Crystals that contain oxygen: band gap, effective hole mass, effective electron mass and formation energy

The table below lists the band gap, effective hole mass, effective electron mass and formation energy of 12 crystals that contain oxygen, calculated with PBE in Quantum ESPRESSO 7.5.

```
crystal       structure  band gap (eV)  hole mass (mₑ)  electron mass (mₑ)  formation energy (eV/atom)
LiInO2            P-6m2            0.5             1.6               0.158                     -1.6269
Mg3SO2            P-3m1            0.5             0.5               0.281                     -2.0541
Li3InO2            R-3m            0.9             1.5               0.635                     -1.2022
La4Se3S2O2         Amm2            1.0             1.2               0.427                     -2.1358
VAlSn2O8            I-4            1.5             4.8               2.133                     -1.9207
KLiTa2O6           Amm2            2.5             1.7               0.493                     -2.6379
LiZrTiBiO6           Cm            3.1             1.9               2.516                     -2.4756
HfAl2PbO6          Imm2            3.1             1.3               1.154                     -2.5763
LiGaO2           Pna2_1            3.2             1.2               0.405                     -2.0191
Ba3BPO7          P6_3mc            3.4             1.9               0.602                     -2.8143
Ba2SrZr2SnO9       P3m1            3.9             1.2               0.834                     -2.8914
MgSc6HfO12           C2            3.9             3.1               0.783                     -3.2909
```

A larger band gap mostly went together with a lower formation energy. The trend did not hold for LiGaO2 compared with KLiTa2O6. Although LiGaO2 had the larger band gap (3.2 eV versus 2.5 eV), its formation energy (-2.0191 eV/atom) was higher than that of KLiTa2O6 (-2.6379 eV/atom). The highest formation energy in the table belonged to Li3InO2, at -1.2022 eV/atom, and the lowest to MgSc6HfO12, at -3.2909 eV/atom.